### Overview of mean nearest-neighbour distance and formation energy in crystals that contain tellurium

This page collects the mean nearest-neighbour distance and formation energy of 10 crystals that contain tellurium, as calculated with PBEsol in VASP.

| crystal | structure | mean nearest-neighbour distance (Å) | formation energy (eV/atom) |
|---|---|---|---|
| BaSrZr2Te6 | P-6m2 | 3.062 | -1.09 |
| Zn3Cd2Te2Se3 | R3m | 2.540 | -0.49 |
| ZrTaPt2Te8 | P2/m | 2.739 | -0.35 |
| V3Te4 | P6_3/m | 2.643 | -0.32 |
| In2TeS | P4/mmm | 2.945 | -0.30 |
| Ta3SnTe6 | P6_3/mcm | 2.807 | -0.30 |
| AlGaAg2Te4 | Pc | 2.660 | -0.26 |
| InCuTe2 | R3m | 2.619 | -0.18 |
| SnSb2Te2Se2 | R-3m | 2.955 | -0.14 |
| Ge3SnTe4 | Cm | 2.864 | -0.14 |

There is no clear trend linking the mean nearest-neighbour distance to the formation energy in this set.